Calculated with r2SCAN in VASP 6.6.1: distance to the site's neighbours and change in volume per atom for 13 point defects in crystals that contain carbon.

```
crystal    crystal structure                      defect  mean distance to neighbours (Å)  change in volume (%)
C                    diamond  Cl-doped, cell of 54 atoms                           1.8931                 4.037
Hf2Si3C5                 R3m  Ta-doped, cell of 30 atoms                           2.0532                -0.862
SiC                   P6_3mc                    2.78% Ag                           2.1400                 1.171
Hf2InC              P6_3/mmc                    6.25% Ta                           2.1950                -0.855
HfWC                    P3m1   N-doped, cell of 27 atoms                           2.1986                -0.359
TaNbC2                 P-3m1   B-doped, cell of 32 atoms                           2.2061                 0.579
Si6GeC5                 P31m  Pb-doped, cell of 36 atoms                           2.2616                 3.001
Hf4CN3                 Pm-3m  Ta-doped, cell of 32 atoms                           2.2695                -0.584
Hf2CN                     Pm                     8.33% V                           2.2812                -1.653
Hf5TiC2N4               C2/m                      10% Zr                           2.2994                 0.402
Mo2C                    Pbcn  Si-doped, cell of 24 atoms                           2.3361                 4.096
ZrHfC2                P4/mmm                       25% O                           2.3528                -1.909
MgAl2C2                P-3m1  Li-doped, cell of 45 atoms                           2.6265                -0.213
```

Change in volume per atom and distance to the site's neighbours are not clearly related here. For Cl-doped C and Si-doped Mo2C, change in volume per atom nearly matches (4.037 % vs 4.096 %), but distance to the site's neighbours does not (1.8931 Å vs 2.3361 Å).